Data on ionisation energy, electron affinity and band gap for films that contain antimony

This table contains calculated ionisation energy, electron affinity and band gap for 16 films that contain antimony. Method: r2SCAN. Program: VASP 6.6.1. Structures: relaxed with PBEsol prior to the calculations reported here.

| crystal | crystal structure | film | ionisation energy (eV) | electron affinity (eV) | band gap (eV) |
|---|---|---|---|---|---|
| Cs5Sr2Sb3(100) | I4/mmm | 11.7 Å | 1.99 | 1.61 | 0.4 |
| Na3Sb(0001) | P6_3/mmc | 9.5 Å | 2.91 | 1.84 | 1.1 |
| SrCuSb(11-20) | P6_3/mmc | 4.5 Å | 3.95 | 2.62 | 1.3 |
| SrCd2Sb2(11-20) | P-3m1 | 9.4 Å | 4.11 | 3.12 | 1.0 |
| BiSbTe4(010) | C2/m | 4.6 Å | 4.09 | 3.55 | 0.5 |
| Ga2In2SbAs3(11-20) | R3m | 4.2 Å | 5.29 | 3.63 | 1.7 |
| GaInSbP(11-20) | P3m1 | 8.4 Å | 5.02 | 3.86 | 1.2 |
| InSb(110) | zinc blende | 13.8 Å | 4.72 | 3.87 | 0.9 |
| GaAlSb2(11-20) | P3m1 | 8.7 Å | 5.12 | 3.95 | 1.2 |
| Ga3Sb2P(11-20) | P3m1 | 8.3 Å | 4.94 | 3.98 | 1.0 |
| Ga2InSbP2(100) | I-4m2 | 8.2 Å | 4.90 | 3.98 | 0.9 |
| GaSb(110) | zinc blende | 8.6 Å | 4.71 | 3.98 | 0.7 |
| In2SbAs(010) | Cm | 13.4 Å | 4.90 | 4.03 | 0.9 |
| AlGaInSb3(100) | Imm2 | 11.1 Å | 4.78 | 4.08 | 0.7 |
| GaBSb2(11-20) | R3m | 4.0 Å | 5.22 | 4.10 | 1.1 |
| B2SbAs(11-20) | R3m | 7.1 Å | 5.15 | 4.61 | 0.5 |

Of all entries, Ga2In2SbAs3(11-20) has the highest ionisation energy, 5.29 eV, and Cs5Sr2Sb3(100) the lowest ionisation energy, 1.99 eV. A larger electron affinity mostly goes with a higher ionisation energy in this set. Against the trend, AlGaInSb3(100), although its electron affinity (4.08 eV) is larger than that of Ga2In2SbAs3(11-20) (3.63 eV), has an ionisation energy of 4.78 eV, which is lower than the 5.29 eV of Ga2In2SbAs3(11-20). Electron affinity: 3.98 eV (GaSb(110)) against 3.86 eV (GaInSbP(11-20)). Ionisation energy: 4.71 eV (GaSb(110)) against 5.02 eV (GaInSbP(11-20)). Here too the electron affinity of GaSb(110) is larger and its ionisation energy is lower, contrary to the tendency.